Data on crystals that contain hafnium: densities of states near the Fermi level

The densities of states near the Fermi level of the 14 crystals that contain hafnium in the following table are calculated values, obtained with PBEsol as implemented in FLEUR MaX-R8.1. The calculations start from structures that had already been relaxed with PBE. The mean atomic mass listed in the table is not a result of the calculations but follows directly from the chemical formula.

\begin{tabular}{lrrr}
\hline
crystal & structure & DOS within 0.2 eV of the Fermi level (states/eV per atom) & mean atomic mass (u) \\
\hline
Zr2HfN3 & I4/mmm & 0.316 & 67.2 \\
HfW2N3 & P-3m1 & 0.421 & 98.0 \\
HfTiTaN3 & P3m1 & 0.390 & 74.9 \\
Hf4C3N & R-3m & 0.153 & 95.5 \\
HfTa2N3 & P-3m1 & 0.368 & 97.1 \\
Ba2HfVO6 & P4/mmm & 0.271 & 60.0 \\
HfPd5 & F-43m & 0.713 & 118.4 \\
Hf4Al2CN & P-3m1 & 0.358 & 99.2 \\
YHfRu2 & P4/mmm & 0.423 & 117.4 \\
HfIrSi2 & Pmma & 0.547 & 106.7 \\
Hf5CN4 & R-3m & 0.308 & 96.0 \\
Zr4HfP3C2 & R-3m & 0.350 & 66.0 \\
ZrHfTiN3 & P3m1 & 0.354 & 59.9 \\
HfTaW4 & F-43m & 0.464 & 182.5 \\
\hline
\end{tabular}

In general, a higher density of states near the Fermi level goes along with a higher mean atomic mass in this set. This is not without exceptions. ZrHfTiN3, whose density of states near the Fermi level of 0.354 states/eV per atom is higher than that of Hf4C3N (0.153 states/eV per atom), has a mean atomic mass of 59.9 u, which is lower than the 95.5 u of Hf4C3N.